## The minimum optical phonon frequency and transverse speed of sound of crystals that contain lithium compared

The minimum optical phonon frequency and transverse speed of sound of 8 crystals that contain lithium were calculated with PW91 in SIESTA, and the results are collected in the following table.

| crystal | structure | min. optical phonon at Γ (cm⁻¹) | transverse speed of sound (km/s) |
|---|---|---|---|
| Na3LiBr4 | P-43m | −35 | 0.783 |
| LiLaAg2 | P4/mmm | −32 | 1.673 |
| Na3LiI4 | P-43m | −28 | 0.450 |
| Li4H3IO3 | P2_1/m | 46 | 1.960 |
| LiBiTe2 | R-3m | 55 | 1.733 |
| Li2InNi | F-43m | 155 | 2.265 |
| Li2TiWO6 | R3 | 177 | 2.962 |
| NaLiS | half-Heusler | 231 | 2.903 |

The minimum optical phonon frequency ranges from −35 cm⁻¹ for Na3LiBr4 up to 231 cm⁻¹ for NaLiS. Broadly speaking, the crystals with a higher minimum optical phonon frequency are also those with a higher transverse speed of sound, though the link is a tendency rather than a rule. A case that runs against it is Na3LiI4, whose minimum optical phonon frequency of −28 cm⁻¹ exceeds the −35 cm⁻¹ of Na3LiBr4, while its transverse speed of sound of 0.450 km/s is lower than the value for Na3LiBr4, 0.783 km/s.

In the table of phonon frequencies, a negative entry should not be read as a frequency below zero. It is the usual way of writing an imaginary frequency, and an imaginary frequency tells us that the structure is not stable in this form.